# Crystals that contain ruthenium: net spin moment per atom and density of states near the Fermi level

We calculated the net spin moment per atom and density of states near the Fermi level of 15 crystals that contain ruthenium. The method was LAK. The program was VASP 6.6.1. The results are collected in the table below. Keep in mind how the structures were prepared. They were relaxed earlier with PBEsol.

```
crystal             net moment per atom (μB)  DOS within 0.2 eV of the Fermi level (states/eV per atom)
Co2Ru2Si3Ge (Pm)                       0.254                                                        0.4
CoNi2Ru (R-3m)                         1.041                                                        1.1
Co3Ru (R-3m)                           1.655                                                        0.7
BaSrRu2O6 (Imm2)                       0.400                                                        0.2
BaSrRuO4 (I4mm)                        0.286                                                        0.2
IrRu (Cmmm)                            0.758                                                        0.8
RuPbO3 (I4/mcm)                        0.385                                                        0.3
RuWO5 (I4mm)                           0.254                                                        0.4
Sr2TiRuO6 (P4/mmm)                     0.200                                                        0.1
Sr2NbRuO6 (P4/mmm)                     0.100                                                        0.1
CoNiRu2 (P2/m)                         1.345                                                        0.8
Sr2HfRuO6 (I4/m)                       0.200                                                        0.3
Ru6GeSn (R-3m)                         0.482                                                        0.6
CoRu2Mo (P-6m2)                        0.589                                                        0.9
TaRuO4 (Cmmm)                          0.166                                                        0.3
```

There is a tendency in the table. Crystals with a higher density of states near the Fermi level generally show a larger net spin moment per atom. It holds for most crystals, but not necessarily for all. The trend has exceptions, and Co2Ru2Si3Ge and BaSrRu2O6 are one example. Co2Ru2Si3Ge has a higher density of states near the Fermi level than BaSrRu2O6 (0.4 states/eV per atom versus 0.2 states/eV per atom). Still, the net spin moment per atom of Co2Ru2Si3Ge is smaller (0.254 μB versus 0.400 μB). CoRu2Mo and Co3Ru give a further exception. Look first at the density of states near the Fermi level. CoRu2Mo has 0.9 states/eV per atom, and Co3Ru has 0.7 states/eV per atom. Now look at the net spin moment per atom. CoRu2Mo has 0.589 μB, and Co3Ru has 1.655 μB. So the net spin moment per atom of CoRu2Mo is smaller, even though its density of states near the Fermi level is higher. Some crystals contain cobalt. There are 5 of them. On average, their net spin moment per atom is 0.977 μB. For the others, the average is 0.323 μB.